Table: degrees of spin polarisation near the Fermi level of crystals of four elements

The following table covers 13 crystals of four elements. It shows their calculated degrees of spin polarisation near the Fermi level, obtained with PBEsol in VASP. Keep in mind that the mean atomic mass is fixed by the formula. It is not an outcome of the calculations.

| crystal | degree of spin polarisation (%) | mean atomic mass (u) |
|---|---|---|
| MnFe2NiB4 (Pm) | 46 | 34 |
| MgMnMo2N4 (P-3m1) | 5 | 41 |
| ScRuBi2O6 (R3) | 91 | 66 |
| BaNbMnP2 (I-4m2) | 23 | 69 |
| Ba2TaOsO6 (P4/mmm) | 2 | 74 |
| MnFe2Ni2Pd3 (Amm2) | 65 | 75 |
| Sr2CrFeSe6 (Fm-3m) | 15 | 76 |
| ZrVIrSi2 (I-4m2) | 40 | 78 |
| Gd2MnFeSi2 (P-4m2) | 43 | 80 |
| MnPtSiGe (P2_1) | 14 | 88 |
| Ce2AsICl2 (P4mm) | 96 | 92 |
| CoNi2Ir3Si3 (P3m1) | 8 | 93 |
| ZnNiAuRh (F-43m) | 59 | 106 |

The mean atomic mass does not follow the degree of spin polarisation near the Fermi level in any obvious way. Neither one rises or falls with the other across the table. For the degree of spin polarisation near the Fermi level, the two ends of the range are Ce2AsICl2 and Ba2TaOsO6. Ce2AsICl2 sits at the top with 96 %, and Ba2TaOsO6 sits at the bottom with 2 %.